Calculated band gap and volume per atom of crystals that contain sodium

For each of 17 crystals that contain sodium, the band gap and volume per atom were calculated using PBEsol as implemented in VASP, and the results are collected in the following table. It is well established that PBEsol tends to give band gaps below the measured ones.

```
crystal      structure  band gap (eV)  volume per atom (Å³)
NaLiB2Br8         Amm2           4.48                31.539
Na2LiBr2Cl        P3m1           4.28                22.615
Na3NbS4          P-43m           2.86                40.308
Na2CaSnO4         C2/m           2.06                12.779
NaAgCl2            R3m           1.94                27.124
KNa2CrF6         Fm-3m           1.87                15.988
CsRb6Na5O12       Pmm2           1.46                18.655
NaY2FeO6           R-3           0.76                11.617
NaAsTeSe          P3m1           0.58                33.017
KNa2AuO         P4/mmm           0.55                21.995
NaGa2CdPd       P4/nmm           0.00                20.622
NaTiSe2           R-3m           0.00                20.283
Na2InSn          F-43m           0.00                25.669
NaScZn4P4         P2/m           0.00                17.365
NaSc2AgTe4      P4/mmm           0.00                25.572
NaCu4SeS3         P3m1           0.00                16.960
Na2Br3            R-3c           0.00                27.861
```

The data do not reveal any clear connection between the band gap and the volume per atom. Taking the 3 entries that contain bromine separately, we obtain a mean band gap of 2.92 eV, against 0.86 eV for the rest of the table.